Point defects in crystals that contain rubidium: maximum atomic spin moment and defect formation energy

This table covers 18 point defects in crystals that contain rubidium. Their maximum atomic spin moment and defect formation energy were calculated in GPAW 26.7.0 at the PBE level.

\begin{tabular}{lrrrr}
\hline
crystal & crystal structure & defect & max. spin moment of an atom (μB) & defect formation energy (eV) \\
\hline
CsRbCl2O6 & R3m & Cl vacancy (site 2 of 2), cell of 29 atoms & 0.266 & 1.163 \\
CsRbClF & P4mm & Cl vacancy, cell of 31 atoms & 0.013 & 4.363 \\
RbBiF6 & R-3 & F vacancy, +2\% biaxial strain in the (0001) plane, cell of 23 atoms & 0.180 & 2.220 \\
Rb2TeCl6 & Fm-3m & Cl vacancy, cell of 35 atoms & 0.297 & 1.828 \\
RbF & P6\_3/mmc & Rb vacancy, cell of 31 atoms & 0.079 & 0.224 \\
RbKH2 & R-3m & Rb vacancy, cell of 27 atoms & 0.029 & 2.711 \\
RbNiCl3 & P6\_3/mmc & Cl vacancy, cell of 29 atoms & 1.486 & 1.823 \\
RbI & rock salt & I vacancy, cell of 31 atoms & 0.007 & 3.658 \\
CsRbZrCl6 & F-43m & Li interstitial, cell of 37 atoms & 0.195 & -0.509 \\
Cs3RbCl4 & Cmmm & Cl interstitial, cell of 33 atoms & 0.230 & 0.962 \\
CsRbI2 & R-3m & Rb vacancy, cell of 27 atoms & 0.054 & 4.198 \\
RbFeTe2 & C2/c & Te vacancy, cell of 31 atoms & 2.895 & 1.568 \\
Cs2Rb2BrCl3 & Pmm2 & Cl vacancy (next to 2 Br, 4 Cl, 4 Cs and 4 Rb), +0.8\% biaxial strain in the (100) plane, cell of 31 atoms & 0.008 & 4.391 \\
Rb2SnF6 & P-3 & Rb vacancy, cell of 26 atoms & 0.055 & 6.913 \\
RbMgF3 & cubic perovskite & F vacancy, cell of 34 atoms & 0.039 & 6.627 \\
CsRbTeBr6 & F-43m & Rb vacancy, cell of 35 atoms & 0.026 & 4.318 \\
CsRbK2I2Br2 & I-4m2 & K vacancy (next to 4 Br and 2 I), cell of 31 atoms & 0.070 & 4.190 \\
Rb4VS4 & P-43m & S interstitial, cell of 37 atoms & 0.815 & 0.397 \\
\hline
\end{tabular}

In this set, the maximum atomic spin moment is largest for the Te vacancy in RbFeTe2 (2.895 μB) and smallest for the I vacancy in RbI (0.007 μB). As the maximum atomic spin moment rises, the defect formation energy mostly drops, though not in every case. Despite a maximum atomic spin moment of 0.055 μB, larger than the 0.007 μB of the I vacancy in RbI, the Rb vacancy in Rb2SnF6 has a defect formation energy of 6.913 eV, which is higher than the 3.658 eV of the I vacancy in RbI. The 3 crystals that contain tellurium have a mean maximum atomic spin moment of 1.073 μB, the others 0.235 μB.